### Crystals of space group C2/m that contain ruthenium: formation energy and density of states near the Fermi level

The entries in the table are the formation energy and density of states near the Fermi level of 10 crystals of space group C2/m that contain ruthenium, computed with PBEsol in VASP. The column with the mean atomic mass is taken from the formula of each crystal rather than computed.

\begin{tabular}{lrrr}
\hline
crystal & formation energy (eV/atom) & DOS within 0.2 eV of the Fermi level (states/eV per atom) & mean atomic mass (u) \\
\hline
Ir6Ru & -0.02 & 0.893 & 179 \\
Ru3Sb4 & -0.12 & 0.574 & 113 \\
Ta2Co3NiRu2 & -0.22 & 1.035 & 100 \\
Ru3Mo5 & 0.16 & 1.011 & 98 \\
Co2Rh3Ru & 0.10 & 1.452 & 88 \\
Co2Ru & 0.12 & 1.220 & 73 \\
Al3Cu3Ru4 & -0.14 & 0.781 & 68 \\
CoRuBi2O6 & -0.99 & 0.546 & 67 \\
Al5Cu3Ru2 & -0.45 & 0.378 & 53 \\
TiRuSb2O6 & -1.43 & 0.337 & 49 \\
\hline
\end{tabular}

As a rule, though not always, a crystal with a higher formation energy also has a higher density of states near the Fermi level. Ir6Ru and Ta2Co3NiRu2 go against this trend. Ir6Ru has the higher formation energy of the two (-0.02 eV/atom against -0.22 eV/atom), yet its density of states near the Fermi level, 0.893 states/eV per atom, is lower than that of Ta2Co3NiRu2, 1.035 states/eV per atom. Of the crystals listed, Co2Rh3Ru has the highest density of states near the Fermi level, 1.452 states/eV per atom, and TiRuSb2O6 the lowest, 0.337 states/eV per atom.